# Crystals of space group R-3m: minimum optical phonon frequency, band gap and formation energy

We ran PBEsol in GPAW on 13 crystals of space group R-3m. What came out is the minimum optical phonon frequency, band gap and formation energy you see in the table.

```
crystal   min. optical phonon at Γ (cm⁻¹)  band gap (eV)  formation energy (eV/atom)
TiCrC2                              181.1            0.0                       −0.43
Pd5Pt3                               99.3            0.0                       −0.02
Al2BiP                               85.5            0.0                       −0.11
Ag5Pt3                               79.6            0.0                       −0.02
Cu5Pt3                               68.7            0.0                       −0.12
NaCu3O2                              61.5            1.3                       −0.59
CsNaH2                               61.4            2.0                       −0.12
NaP3                                 54.9            0.7                        0.31
BaPbS2                               45.3            1.7                       −1.32
K4BeSb2                              28.1            1.1                       −0.33
BaPbBr6                             −27.9            0.0                       −1.22
NaIF2                               −71.3            2.4                       −1.71
BaCdC2O6                           −108.0            2.8                       −1.83
```

For the minimum optical phonon frequency, the two ends are TiCrC2 at 181.1 cm⁻¹ and BaCdC2O6 at −108.0 cm⁻¹. Now compare the band gap with the minimum optical phonon frequency. A larger band gap mostly comes with a lower minimum optical phonon frequency. But look at NaCu3O2 and BaPbBr6. NaCu3O2 has the larger band gap, 1.3 eV against 0.0 eV. Yet its minimum optical phonon frequency is higher: 61.5 cm⁻¹ against −27.9 cm⁻¹. Average the minimum optical phonon frequency over the 3 crystals that contain barium. You get −30.2 cm⁻¹. Over the rest, 64.9 cm⁻¹. Keep in mind that PBEsol tends to give band gaps below the measured values. Let's read the phonon table. Any frequency below zero is an imaginary frequency. When one shows up, this form of the structure is not stable.